The table holds elastic constant C44, Young's modulus and Poisson's ratio for 17 crystals that contain tin. The values come from PET-OMAD-S calculations run in UPET 0.3.1.

| crystal | C44 (GPa) | Young's modulus (GPa) | Poisson's ratio |
|---|---|---|---|
| Si7Sn (P-43m) | 52 | 105.7 | 0.28 |
| GeSn2Se2S (P3m1) | 30 | 51.6 | 0.30 |
| Sn4Se3S5 (R3m) | 22 | 63.3 | 0.22 |
| Cd2SnPb2Se5 (R3m) | 32 | 58.8 | 0.32 |
| YPd2Sn (Heusler) | 33 | 75.4 | 0.39 |
| LuAuSn (half-Heusler) | 40 | 100.5 | 0.32 |
| Si5Sn (P3m1) | 33 | 98.0 | 0.29 |
| Sn4S5 (I4/m) | 13 | 54.6 | 0.33 |
| Ge2SnN4 (R3m) | 125 | 328.0 | 0.23 |
| Ge7Sn (P-43m) | 42 | 85.0 | 0.26 |
| YSn3 (Cu3Au type) | 27 | 26.0 | 0.43 |
| Si5Sn (I-4m2) | 46 | 97.4 | 0.29 |
| HfNiSn (half-Heusler) | 62 | 176.7 | 0.26 |
| CdSnP2 (I-42d) | 41 | 77.8 | 0.29 |
| SnPbO3 (cubic perovskite) | 72 | 206.7 | 0.28 |
| In3Au2Sn (R3m) | 13 | 34.4 | 0.42 |
| Sn2NCl (R-3m) | 26 | 53.0 | 0.35 |

Young's modulus ranges from 26.0 GPa for YSn3 to 328.0 GPa for Ge2SnN4. The tendency is clear but not strict: a higher Young's modulus usually means a higher elastic constant C44. Sn4S5 and YSn3 do not fit. The Young's modulus is higher for Sn4S5 (54.6 GPa against 26.0 GPa), while the elastic constant C44 of Sn4S5 is lower (13 GPa against 27 GPa).